Distance to the site's neighbours and change in volume per atom of point defects in crystals that contain silicon: calculated values

Below, 11 point defects in crystals that contain silicon are listed together with their distance to the site's neighbours and change in volume per atom, which were obtained from PET-OMat-S calculations in UPET 0.3.1.

```
crystal    crystal structure                                                                defect  mean distance to neighbours (Å)  change in volume (%)
MgSiN2                   R3m                                                               7.14% C                           1.7429                  0.99
OsSi                   P2_13                                                              6.25% Co                           2.3440                 -1.29
Mg2HfSiO6                 R3                                            Ga-doped, cell of 40 atoms                           2.0391                 -1.14
ZnSiN2                   R3m  Se-doped, −1.2% biaxial strain in the (0001) plane, cell of 28 atoms                           2.1983                  3.12
Co3PtSi4                  R3                                                              6.25% Ni                           2.6247                 -0.16
Si3N4                  I-43d                                                               12.5% O                           1.8293                  1.34
Ni5Pt3Si8                 Pm                                                                10% Pd                           2.6311                  1.35
Si4SnC5                  R3m                                                               6.67% N                           1.9637                 -0.51
Si3Sn                    R3m                                             B-doped, cell of 32 atoms                           2.2366                 -2.63
NbSiC2                  P3m1                                                               5.56% N                           2.0534                 -0.41
SiC                    I-4m2                        12.5% B, +1% biaxial strain in the (001) plane                           1.7899                 -2.50
```

The smallest change in volume per atom was calculated for B-doped Si3Sn and the largest for Se-doped ZnSiN2, with values of -2.63 % and 3.12 % respectively. No clear relation between the distance to the site's neighbours and the change in volume per atom is seen in this table. Among the crystals, 3 contain nitrogen. Their mean change in volume per atom is 1.82 %, against -0.91 % for the remainder.